Crystals of space group Pmm2 that contain selenium, calculated density and transverse speed of sound

Given below: density and transverse speed of sound of 12 crystals of space group Pmm2 that contain selenium. All values were calculated with Stillinger-Weber, using LAMMPS.

```
crystal       density (g/cm³)  transverse speed of sound (km/s)
Zn4TeSe3                  5.4                              2.45
Hg8Te7Se                  8.1                              1.35
Cd4Te2SeS                 5.7                              2.11
Zn4Te3Se                  5.6                              2.15
Zn4TeSeS2                 4.8                              2.49
Zn4TeSe2S                 5.1                              2.63
Zn2Cd2Te2SeS              5.5                              2.23
ZnHgSeS                   6.5                              2.03
Hg8Te6SeS                 8.1                              1.36
Zn6Te2SeS3                4.9                              2.52
Zn2Hg2SeS3                6.3                              1.90
Zn4Te2SeS                 5.2                              2.50
```

Density and transverse speed of sound mostly run opposite: a higher density usually means a lower transverse speed of sound. Counterexample: Zn4TeSe2S and Zn4TeSeS2. Density: 5.1 g/cm³ and 4.8 g/cm³. Transverse speed of sound: 2.63 km/s and 2.49 km/s. So Zn4TeSe2S has the higher density and yet the higher transverse speed of sound. For the 4 crystals that contain mercury, the density averages 7.2 g/cm³. For the remaining crystals it averages 5.3 g/cm³. The calculations say nothing about whether every one of these crystals can be made. Some have only been described on paper.